The table below lists 13 crystals with the half-Heusler structure with their lattice parameter a, lattice thermal conductivity at 300 K and bulk modulus, all calculated with PET-OMat-S in UPET.

\begin{tabular}{lrrr}
\hline
crystal & a (Å) & lattice thermal conductivity at 300 K (W/(m K)) & bulk modulus (GPa) \\
\hline
TiNiGe & 5.6617 & 19 & 145.02 \\
HfNiSi & 5.7688 & 32 & 159.64 \\
ZrCoAs & 5.8362 & 19 & 133.04 \\
TiPtSi & 5.8956 & 27 & 163.05 \\
TiPdGe & 5.9589 & 23 & 134.96 \\
VRuSb & 6.0420 & 13 & 155.54 \\
HfPtSi & 6.0926 & 23 & 177.68 \\
HfNiSn & 6.1031 & 16 & 132.35 \\
HfPdGe & 6.1387 & 14 & 129.26 \\
LuNiSb & 6.2557 & 11 & 100.70 \\
YNiBi & 6.4874 & 7 & 81.46 \\
ScAuSn & 6.5106 & 8 & 86.69 \\
LuPdSb & 6.5192 & 7 & 91.88 \\
\hline
\end{tabular}

As a rule of thumb for this table, the higher the bulk modulus, the higher the lattice thermal conductivity at 300 K, although the trend is not strict. For VRuSb against ZrCoAs it works the other way: the higher bulk modulus belongs to VRuSb (155.54 GPa against 133.04 GPa), but the lattice thermal conductivity at 300 K of VRuSb is lower (13 W/(m K) against 19 W/(m K)). The bulk modulus is highest for HfPtSi (177.68 GPa) and lowest for YNiBi (81.46 GPa).